Computed mean nearest-neighbour distance and density of states near the Fermi level for crystals of two elements

For 14 crystals of two elements we calculated the mean nearest-neighbour distance and density of states near the Fermi level with LDA, using VASP. The results are collected in the table below. The column for mean atomic mass requires no calculation, since it is fixed by the formula of each crystal.

| crystal | structure | mean nearest-neighbour distance (Å) | mean atomic mass (u) | DOS within 0.2 eV of the Fermi level (states/eV per atom) |
|---|---|---|---|---|
| AlSb | rock salt | 2.8362 | 74.4 | 0.55 |
| AlSb | I-4m2 | 2.8047 | 74.4 | 0.38 |
| TaMo | Cmmm | 2.7184 | 138.4 | 0.62 |
| Pd5Mo | P-62m | 2.7021 | 104.7 | 0.96 |
| CoW | R-3m | 2.6014 | 121.4 | 1.15 |
| Ru2Si | P6_3/mmc | 2.4595 | 76.7 | 1.29 |
| Cu2Ge | antifluorite | 2.4017 | 66.6 | 0.37 |
| Zr2C | R-3m | 2.2698 | 64.8 | 0.49 |
| Be2Si | antifluorite | 2.2618 | 15.4 | 0.14 |
| CoGe | zinc blende | 2.2286 | 65.8 | 0.59 |
| Re3B | Cmcm | 2.2168 | 142.4 | 0.56 |
| Si5C | P3m1 | 2.1149 | 25.4 | 0.13 |
| TiC | P6_3mc | 2.0075 | 29.9 | 0.13 |
| Si3C | R3m | 2.0068 | 24.1 | 0.21 |

AlSb (rock salt) and Re3B have almost the same density of states near the Fermi level (0.55 states/eV per atom and 0.56 states/eV per atom) but clearly different values of the mean atomic mass (74.4 u and 142.4 u). The density of states near the Fermi level and the mean atomic mass broadly increase together across the table. Ru2Si and Re3B depart from this pattern: with 1.29 states/eV per atom against 0.56 states/eV per atom, Ru2Si has the higher density of states near the Fermi level, yet its mean atomic mass of 76.7 u is lower than the 142.4 u found for Re3B. Separating the table into the 4 crystals that contain carbon and the others gives mean densities of states near the Fermi level of 0.24 states/eV per atom and 0.66 states/eV per atom respectively.